For 14 crystals that contain arsenic I calculated the minimum direct gaps with PBE+D3, using GPAW 26.7.0, and collected the results below. All structures come from an earlier relaxation with PBEsol. Mean atomic mass is listed for reference. It follows from the formula.

| crystal | mean atomic mass (u) | minimum direct gap (eV) |
|---|---|---|
| Zn2As2O7 (C2/m) | 35.69 | 2.361 |
| Al2Ga2AsP3 (Pm) | 45.16 | 1.472 |
| BaNaCeAsO6 (F-43m) | 47.14 | 1.767 |
| Al5GaAs6 (P31m) | 54.51 | 1.494 |
| B2SbAs (R3m) | 54.58 | 1.454 |
| Al2Ga2As3P (Cm) | 56.14 | 1.104 |
| TlAsO4 (I-4) | 57.22 | 2.142 |
| BiAsO4 (I-4) | 57.98 | 3.390 |
| Ga3As2P (P6_3mc) | 65.00 | 0.845 |
| Ga2In2AsP3 (Pm) | 67.12 | 0.652 |
| Al2In4As3P3 (Cm) | 69.24 | 0.774 |
| AlIn3As2P2 (Pm) | 72.90 | 0.460 |
| Ga5SbAs4 (Cm) | 77.01 | 0.247 |
| In4AsP3 (P3m1) | 78.39 | 0.360 |

There is a rough inverse trend. A larger minimum direct gap usually comes with a lower mean atomic mass. Compare BiAsO4 and Al2Ga2AsP3: BiAsO4 has a minimum direct gap of 3.390 eV and Al2Ga2AsP3 one of 1.472 eV, so BiAsO4 has the larger minimum direct gap. Its mean atomic mass is higher, though: 57.98 u for BiAsO4, 45.16 u for Al2Ga2AsP3. Mean minimum direct gap: 2.415 eV for the 4 crystals that contain oxygen, 0.886 eV for all others.